Crystals that contain indium: effective hole mass, density and mean nearest-neighbour distance

The table lists the effective hole mass, density and mean nearest-neighbour distance of 14 crystals that contain indium, calculated with r2SCAN+D3(BJ) in VASP.

| crystal | hole mass (mₑ) | density (g/cm³) | mean nearest-neighbour distance (Å) |
|---|---|---|---|
| InB5P3N3 (Amm2) | 0.195 | 3.11 | 1.64 |
| InB4As2N3 (Cm) | 0.530 | 4.19 | 1.61 |
| GaIn3S4 (Pm) | 0.374 | 4.50 | 2.44 |
| InS (P6_3/mmc) | 0.352 | 4.61 | 2.52 |
| InSbS (Pm) | 1.098 | 4.82 | 2.62 |
| In4SeS3 (P-6m2) | 0.322 | 4.83 | 2.55 |
| In8Se5S3 (Cm) | 0.283 | 5.13 | 2.58 |
| In8Se5S3 (P3m1) | 0.272 | 5.15 | 2.60 |
| Ga3InSe4 (Cm) | 0.283 | 5.16 | 2.47 |
| Ga2InSe3 (Cm) | 0.274 | 5.20 | 2.50 |
| In4TeSe2S (Cm) | 0.274 | 5.29 | 2.63 |
| GaIn3Se4 (P3m1) | 0.235 | 5.36 | 2.60 |
| GaIn7Te4Se4 (Pm) | 0.182 | 5.49 | 2.68 |
| In2TeSe (Cm) | 0.199 | 5.49 | 2.71 |

As a rule, the density is higher where the mean nearest-neighbour distance is larger. InSbS and Ga2InSe3 run against the tendency. InSbS has the larger mean nearest-neighbour distance, 2.62 Å against 2.50 Å, yet the lower density, 4.82 g/cm³ against 5.20 g/cm³.

Averaged over the 9 crystals that contain selenium, the density is 5.23 g/cm³. Over the others it is 4.25 g/cm³. With almost equal mean nearest-neighbour distance, 1.64 Å for InB5P3N3 and 1.61 Å for InB4As2N3, the two differ clearly in density: 3.11 g/cm³ against 4.19 g/cm³.